### A comparison of change in volume per atom, distance to the site's neighbours and substitution energy for point defects in crystals that contain tin

The table below lists the change in volume per atom, distance to the site's neighbours and substitution energy of 13 point defects in crystals that contain tin, all of which were calculated with PBE in GPAW.

| crystal | crystal structure | defect | change in volume (%) | mean distance to neighbours (Å) | substitution energy (eV) |
|---|---|---|---|---|---|
| SiSnC2 | R3m | Pb-doped, cell of 28 atoms | 3.6 | 2.2984 | 2.572 |
| Si7Sn | P-43m | Bi-doped, cell of 32 atoms | 2.2 | 2.7337 | 1.287 |
| Si4Ge3Sn | R3m | Bi-doped, cell of 32 atoms | 1.4 | 2.6998 | 0.939 |
| SnSeS | C2 | Sb-doped, cell of 24 atoms | 0.5 | 2.9743 | 1.596 |
| Si2Ge5Sn | P3m1 | Sb-doped, cell of 32 atoms | 0.5 | 2.6423 | 0.447 |
| Ge3Sn | P3m1 | As-doped, cell of 36 atoms | 0.3 | 2.6503 | 0.000 |
| Si5Ge6Sn | P3m1 | Ga-doped, cell of 36 atoms | 0.2 | 2.4714 | -0.184 |
| LiScSn | half-Heusler | Zn-doped, cell of 24 atoms | 0.1 | 2.7753 | -0.182 |
| Li2AgSn | F-43m | Au-doped, cell of 32 atoms | -0.3 | 2.8337 | -0.627 |
| Si5SnC6 | P3m1 | N-doped, cell of 36 atoms | -0.6 | 1.9518 | 0.187 |
| SnSe | rock salt | Ag-doped, cell of 32 atoms | -1.0 | 2.9594 | 0.670 |
| Si6GeSn | P-42m | P-doped, cell of 32 atoms | -1.1 | 2.3761 | 0.351 |
| Si8GeSn | R3m | Ga-doped, cell of 40 atoms | -1.3 | 2.4197 | -0.362 |

Of all the crystals in the table, Pb-doped SiSnC2 has the largest change in volume per atom at 3.6 %, while Ga-doped Si8GeSn has the smallest change in volume per atom at -1.3 %. There is a tendency in the table for a larger change in volume per atom to go together with a higher substitution energy, even if not every crystal fits it. When As-doped Ge3Sn and Ag-doped SnSe are compared, the tendency is reversed: As-doped Ge3Sn has the larger change in volume per atom, 0.3 % against -1.0 %, yet its substitution energy is lower, 0.000 eV against 0.670 eV. The same kind of deviation also appears for Ga-doped Si5Ge6Sn and P-doped Si6GeSn. Although Ga-doped Si5Ge6Sn has the larger change in volume per atom, with 0.2 % compared to -1.1 % for P-doped Si6GeSn, its substitution energy is lower, at -0.184 eV against 0.351 eV.

The defects are taken to be neutral, and their energies are given for atoms exchanged with the pure elements.